# Table of minimum direct gaps for crystals that contain gallium

The minimum direct gaps in this table come from PW91 calculations in GPAW and cover 9 crystals that contain gallium. Structure relaxation was done earlier with LDA, and I kept those structures here. The mean atomic mass is not a calculated result. It follows from the formula.

```
crystal	structure	mean atomic mass (u)	minimum direct gap (eV)
Ga3AsP2	P3m1	58	1.48
AlGa4InN6	Cm	42	1.78
AlGa2P3	P3m1	43	2.10
GaIn2P3	Imm2	65	1.07
MgGa2O4	spinel	33	3.70
AlGa2N3	P6_3mc	35	2.83
Al3Ga3Sb5P	P3m1	77	0.15
Ga3As2P	Imm2	65	1.12
GaB2PN2	P3m1	25	1.37
```

The largest minimum direct gap in the table belongs to MgGa2O4 (3.70 eV), the smallest to Al3Ga3Sb5P (0.15 eV). Where the mean atomic mass is higher, the minimum direct gap is usually smaller.

One exception is AlGa2P3: its mean atomic mass is higher than that of GaB2PN2 (43 u against 25 u), yet its minimum direct gap is larger (2.10 eV against 1.37 eV). Averaged over the 6 crystals that contain phosphorus, the minimum direct gap is 1.22 eV, against 2.77 eV for the rest.